For each of 8 germanium-doped crystals that contain antimony, we calculated the distance to the site's neighbours, change in volume per atom and substitution energy with PBE, using the unnamed code.

| crystal | crystal structure | defect | mean distance to neighbours (Å) | change in volume (%) | substitution energy (eV) |
|---|---|---|---|---|---|
| Al2InSb3 | Cm | Ge-doped, cell of 24 atoms | 2.78 | 1.116 | 0.920 |
| AlGa2In2Sb5 | R3m | Ge-doped, cell of 40 atoms | 2.78 | 0.594 | 0.766 |
| Ga4SbAsP2 | Amm2 | Ge-doped, cell of 32 atoms | 2.49 | −0.127 | 0.883 |
| La5Sb3 | P6_3/mcm | Ge-doped, cell of 32 atoms | 3.47 | −0.610 | 0.915 |
| YbBiSb | Amm2 | Ge-doped, cell of 36 atoms | 3.44 | −0.755 | 0.373 |
| Al2Ga2InSb5 | R3m | Ge-doped, cell of 40 atoms | 2.52 | −1.232 | 0.645 |
| Ga4Bi3Sb | I4mm | Ge-doped, cell of 32 atoms | 2.71 | −1.327 | 0.417 |
| Cs3Sb2Br9 | P-3m1 | Ge-doped, cell of 28 atoms | 2.75 | −2.736 | 0.700 |

Ge-doped Al2InSb3 has the highest substitution energy in the set, at 0.920 eV, while the lowest substitution energy belongs to Ge-doped YbBiSb, at 0.373 eV. There is a general trend for the substitution energy and the change in volume per atom to rise together, although it does not hold for every crystal. The rule does not hold for every pair. Although Ge-doped Cs3Sb2Br9 has the higher substitution energy (0.700 eV, compared with 0.373 eV for Ge-doped YbBiSb), its change in volume per atom of −2.736 % is smaller than the −0.755 % of Ge-doped YbBiSb. All defects considered here are neutral. Their energies refer to exchanging atoms with the pure elements.